Single layers that contain tellurium, calculated band gap, ionisation energy and electron affinity

We calculated band gap, ionisation energy and electron affinity for 15 single layers that contain tellurium with PW91. GPAW was used for all runs. The results are listed below. Relaxation of the structures was done earlier with PBE, not with the method used here.

| crystal | band gap (eV) | ionisation energy (eV) | electron affinity (eV) |
|---|---|---|---|
| InBiTe2Se | 0.43 | 5.4 | 4.98 |
| Bi3SbTe6 | 0.81 | 5.4 | 4.56 |
| BiSbTe2Se | 0.70 | 5.3 | 4.57 |
| Ga2BiSbTe6 | 0.63 | 5.2 | 4.56 |
| SnBiSbTe4 | 0.69 | 5.1 | 4.46 |
| GaBi2SbTe6 | 0.24 | 5.1 | 4.90 |
| GeBiSbTe4 | 0.89 | 5.1 | 4.24 |
| GaInTe2 | 1.27 | 5.1 | 3.83 |
| SnSb2Te4 | 0.63 | 5.0 | 4.40 |
| Sb2Te3 | 0.73 | 5.0 | 4.26 |
| Ge2SnSb6Te12 | 0.67 | 5.0 | 4.29 |
| Ge4TeSe3 | 1.03 | 4.5 | 3.44 |
| Ge2TeSe | 1.00 | 4.4 | 3.39 |
| Ge4Te3Se | 0.92 | 4.3 | 3.43 |
| GeTe | 0.94 | 4.3 | 3.36 |

In most cases, the crystal with the larger band gap has the smaller electron affinity. Compare Bi3SbTe6 with Ge2SnSb6Te12. The band gap is 0.81 eV for Bi3SbTe6 and 0.67 eV for Ge2SnSb6Te12. The electron affinity is 4.56 eV for Bi3SbTe6 and 4.29 eV for Ge2SnSb6Te12, so Bi3SbTe6 has the larger electron affinity despite its larger band gap. BiSbTe2Se and SnSb2Te4 also break the trend. The band gap is larger for BiSbTe2Se: 0.70 eV against 0.63 eV. The electron affinity of BiSbTe2Se is nevertheless larger than that of SnSb2Te4, at 4.57 eV against 4.40 eV. Splitting the table, the 7 crystals that contain bismuth average 0.63 eV in band gap. The others average 0.90 eV. GaInTe2 and GaBi2SbTe6 mark the two ends of the band gap range. The value is 1.27 eV for GaInTe2 and 0.24 eV for GaBi2SbTe6.